Below you will find 11 sheets that contain sulfur. Their layer spacing and minimum direct gap were calculated with HSE06+D3, and VASP 6.6.1 was the program used.

```
crystal         form  layer spacing (Å)  minimum direct gap (eV)
ZrS3        2 layers               9.14                      2.0
InS         4 layers               8.33                      2.0
Mo2SeS3     2 layers               6.36                      1.9
Sn4TeS7     2 layers               6.34                      1.3
As2Te2S     2 layers               9.67                      1.3
Mo4Se7S     2 layers               6.55                      2.0
SbS2        2 layers               5.22                      2.0
SiS         2 layers               7.08                      1.0
Hf2TiSe4S2  2 layers               6.24                      1.0
PdPt3S8     2 layers               5.58                      1.8
ZrHf4S10    2 layers               6.04                      2.0
```

It is worth checking whether minimum direct gap and layer spacing are related. For these crystals, no clear link can be seen. The largest layer spacing belongs to As2Te2S, at 9.67 Å. At the other end sits SbS2, whose layer spacing of 5.22 Å is the smallest in the table.